The following table gives the calculated surface energy and mean nearest-neighbour distance of 13 films that contain nickel. The calculations were carried out with PBEsol in CP2K 2026.2.

| crystal | crystal structure | film | surface energy (J/m²) | mean nearest-neighbour distance (Å) |
|---|---|---|---|---|
| LaNiBN(001) | P4/nmm | 7.5 Å | 1.0 | 1.9202 |
| Co2NiSi6(100) | Immm | 3.8 Å | 1.8 | 2.2952 |
| NiIrSi2(100) | Pmn2_1 | 6.9 Å | 2.4 | 2.3002 |
| NiPtSi2(010) | Pmc2_1 | 5.8 Å | 2.4 | 2.3044 |
| CoNiAs2(001) | Pnnm | 5.4 Å | 1.5 | 2.3142 |
| NiGe(010) | Pnma | 5.1 Å | 1.7 | 2.3224 |
| NiPdSi2(010) | Pmc2_1 | 5.8 Å | 2.1 | 2.3373 |
| NiAs(11-20) | NiAs type | 11.0 Å | 1.2 | 2.3726 |
| Al2NiCu(110) | P4/mmm | 4.1 Å | 1.5 | 2.4683 |
| LaNi2Ge2(100) | I4/mmm | 6.2 Å | 1.5 | 2.4790 |
| NiCuSb2(11-20) | P-3m1 | 8.1 Å | 0.9 | 2.5290 |
| TaNi2(001) | I4/mmm | 11.7 Å | 2.9 | 2.5477 |
| YNi(001) | Pnma | 8.2 Å | 1.5 | 2.5692 |

Of all entries, the surface energy of TaNi2(001) is the highest, with 2.9 J/m². The surface energy of NiCuSb2(11-20) is the lowest, with 0.9 J/m². When the entries are compared, no systematic connection is found between the mean nearest-neighbour distance and the surface energy. Although TaNi2(001) and YNi(001) hardly differ in the mean nearest-neighbour distance, at 2.5477 Å and 2.5692 Å, a clear difference is seen in the surface energy, at 2.9 J/m² and 1.5 J/m². Averaged over the 4 crystals that contain silicon, the surface energy amounts to 2.2 J/m². For the rest of the table the corresponding mean is 1.5 J/m².